We start from a table of 7 films that contain oxygen. The columns give the ionisation energy, electron affinity and band gap, which were obtained from optB88-vdW calculations run in CP2K. The atomic positions and cell shapes were taken from a relaxation with r2SCAN.

```
crystal	crystal structure	film	ionisation energy (eV)	electron affinity (eV)	band gap (eV)
Cs2O(11-20)	R-3m	8.2 Å	2.402	1.709	0.694
HfTiO4(100)	I-4m2	5.8 Å	6.894	4.351	2.543
GaCuO2(11-20)	R-3m	4.5 Å	4.959	4.421	0.538
HfO2(001)	Pbca	5.1 Å	7.687	4.425	3.262
NaReO4(001)	I4_1/a	8.7 Å	8.377	4.793	3.584
NaSbO3(11-20)	R-3	8.0 Å	7.160	5.225	1.936
SrBi2O6(11-20)	P-31m	5.6 Å	7.411	6.492	0.919
```

Comparing the columns, crystals with a higher ionisation energy mostly have a larger band gap as well. An exception appears with SrBi2O6(11-20) and HfTiO4(100). Although SrBi2O6(11-20) has the higher ionisation energy (7.411 eV against 6.894 eV), its band gap of 0.919 eV is smaller than the 2.543 eV of HfTiO4(100). Reading down the band gap column, NaReO4(001) has the largest value at 3.584 eV, and GaCuO2(11-20) has the smallest at 0.538 eV.